SevenNet-l3i5 calculations performed in SevenNet 0.13.0 provide the shear modulus and Debye temperature of the 6 crystals that contain sulfur collected here.

| crystal | shear modulus (GPa) | elastic Debye temperature (K) |
|---|---|---|
| Ca2Ir2SO5 (Cm) | 53 | 377.7 |
| Li2S (P6_3/mmc) | 11 | 351.1 |
| Sr2MgB2S6 (C2/m) | 15 | 269.3 |
| Gd2SeS (R-3m) | 31 | 236.3 |
| Zn2Cd2SeS3 (Cm) | 18 | 228.4 |
| Pb2SeS (P4/mmm) | 23 | 187.9 |

No crystal in the table exceeds the Debye temperature of Ca2Ir2SO5 (377.7 K), and none falls below that of Pb2SeS (187.9 K). A comparison of the shear modulus and Debye temperature columns reveals no consistent trend.